Minimum optical phonon frequency, elastic constant C12 and Grüneisen parameter for crystals with the half-Heusler structure that contain tin

For 9 crystals with the half-Heusler structure that contain tin we ran PBEsol calculations in VASP 6.6.1. The table shows the resulting minimum optical phonon frequency, elastic constant C12 and Grüneisen parameter.

| crystal | min. optical phonon at Γ (cm⁻¹) | C12 (GPa) | Grüneisen parameter at 300 K |
|---|---|---|---|
| LiAlSn | 260.1 | 31.02 | 1.19 |
| LiInSn | 149.0 | 27.50 | 1.29 |
| TiNiSn | 225.9 | 84.90 | 1.55 |
| ZrNiSn | 198.8 | 72.95 | 1.56 |
| MgCuSn | 163.1 | 47.22 | 1.65 |
| HfPdSn | 153.0 | 103.59 | 1.65 |
| ScAgSn | 160.9 | 68.90 | 1.66 |
| MgAgSn | 141.2 | 52.36 | 1.75 |
| MgAuSn | 132.9 | 61.27 | 1.80 |

If you compare pairs of crystals, the one with the larger Grüneisen parameter mostly has the lower minimum optical phonon frequency. The tendency does not hold for MgCuSn and LiInSn. The Grüneisen parameter of MgCuSn is 1.65 and that of LiInSn is 1.29, but the minimum optical phonon frequency of MgCuSn (163.1 cm⁻¹) is higher than that of LiInSn (149.0 cm⁻¹).